### A table of band gap and net spin moment per atom for sheets that contain sulfur

Take 8 sheets that contain sulfur. Their band gap and net spin moment per atom were worked out with r2SCAN in VASP, and that is what the table shows. All crystal structures had been relaxed with PBE before these calculations were run.

```
crystal     band gap (eV)  net moment per atom (μB)
CrCo3S4Br4          0.217                      0.25
NiPS3               0.833                      0.40
ZrTiMoS6            0.000                      0.22
VSeS                0.635                      0.33
Cr3CoS4Br4          0.551                      0.75
V2SnS6              0.000                      0.22
CrCoS2Br2           0.545                      0.50
ZrTiVS6             0.000                      0.11
```

Looking across the table, a larger band gap tends to come with a larger net spin moment per atom. An exception is NiPS3: its band gap is larger than that of Cr3CoS4Br4 (0.833 eV against 0.551 eV), yet its net spin moment per atom is smaller (0.40 μB against 0.75 μB).

Of the crystals here, 3 contain bromine. Their mean net spin moment per atom is 0.50 μB, against 0.26 μB for the others. Of all the crystals here, the net spin moment per atom is largest for Cr3CoS4Br4 (0.75 μB) and smallest for ZrTiVS6 (0.11 μB).